The table lists the change in volume per atom, distance to the site's neighbours and maximum gap near the Fermi level of 9 point defects in crystals that contain zinc, as calculated with PBE in GPAW 26.7.0.

| crystal | crystal structure | defect | change in volume (%) | mean distance to neighbours (Å) | max. gap near the Fermi level (eV) |
|---|---|---|---|---|---|
| ZnCd5Se5S | Pm | 20% Al | −1.15 | 2.4988 | 0.53 |
| Zn2CdSe3 | P3m1 | 12.5% Al | 1.96 | 2.4889 | 0.58 |
| ZnTe | R3m | 25% Cl, +2% biaxial strain in the (111) plane | −0.86 | 2.6970 | 0.65 |
| MgZn2HgSe4 | Pmm2 | S-doped, cell of 32 atoms | −0.89 | 2.4969 | 0.77 |
| Zn4Te3S | P-43m | 6.25% Cu | −0.97 | 2.5309 | 0.88 |
| ZnCd3S4 | P-43m | Al-doped, cell of 32 atoms | 1.13 | 2.3120 | 1.21 |
| ZnS | P6_3mc | 6.25% Ga | 1.53 | 2.4568 | 1.61 |
| Zn8SeS7 | Pm | 12.5% Al | 2.16 | 2.3302 | 1.65 |
| Mg3ZnF8 | Pmmm | Ag-doped, cell of 36 atoms | 2.70 | 2.2145 | 3.58 |

Where the change in volume per atom is larger, the distance to the site's neighbours is usually smaller. An exception is seen for Zn2CdSe3 with 12.5% Al and Al-doped ZnCd3S4: Zn2CdSe3 with 12.5% Al has the larger change in volume per atom of the two (1.96 % against 1.13 %), yet its distance to the site's neighbours is larger (2.4889 Å against 2.3120 Å). A further exception is given by ZnTe with 25% Cl and ZnCd5Se5S with 20% Al: the change in volume per atom of ZnTe with 25% Cl is larger (−0.86 % against −1.15 %), yet its distance to the site's neighbours is larger (2.6970 Å against 2.4988 Å).